## Calculated volume per atom, formation energy and density of states near the Fermi level for crystals that contain tantalum

For 11 crystals that contain tantalum, the volume per atom, formation energy and density of states near the Fermi level were calculated with PBEsol in VASP and are given in the table.

<table>
<tr><th>crystal</th><th>structure</th><th>volume per atom (Å³)</th><th>formation energy (eV/atom)</th><th>DOS within 0.2 eV of the Fermi level (states/eV per atom)</th></tr>
<tr><td>TiTa2NbN4</td><td>P2/m</td><td>10.227</td><td>-1.350</td><td>0.43</td></tr>
<tr><td>Li2TaO2</td><td>P-3m1</td><td>8.963</td><td>-1.706</td><td>0.18</td></tr>
<tr><td>Ta3Mo3C2N</td><td>P3</td><td>12.776</td><td>-0.547</td><td>0.42</td></tr>
<tr><td>TaW3C2N2</td><td>Pmm2</td><td>10.334</td><td>-0.577</td><td>0.21</td></tr>
<tr><td>Ti2Ta3Si2C3</td><td>R3m</td><td>12.887</td><td>-0.647</td><td>0.57</td></tr>
<tr><td>TaW4</td><td>Fmmm</td><td>16.039</td><td>-0.051</td><td>0.39</td></tr>
<tr><td>Ta2CoCuSn2</td><td>P3m1</td><td>16.322</td><td>-0.007</td><td>0.74</td></tr>
<tr><td>ZrTaW2Mo4</td><td>R-3m</td><td>16.199</td><td>-0.086</td><td>0.63</td></tr>
<tr><td>TaSi</td><td>Pnma</td><td>15.058</td><td>-0.467</td><td>0.53</td></tr>
<tr><td>TaW2MoP4</td><td>Cm</td><td>14.525</td><td>-0.679</td><td>0.43</td></tr>
<tr><td>TaPd3</td><td>P6_3/mmc</td><td>14.956</td><td>-0.481</td><td>0.49</td></tr>
</table>

The highest density of states near the Fermi level in the table is found for Ta2CoCuSn2 (0.74 states/eV per atom), the lowest for Li2TaO2 (0.18 states/eV per atom). A tendency is seen for the volume per atom to be larger in crystals whose density of states near the Fermi level is higher. Ti2Ta3Si2C3 does not follow this tendency. Compared with TaW4, it has the higher density of states near the Fermi level (0.57 states/eV per atom against 0.39 states/eV per atom), but the smaller volume per atom (12.887 Å³ against 16.039 Å³).

It cannot be concluded from these calculations that all of the crystals can be made. Several exist only on paper.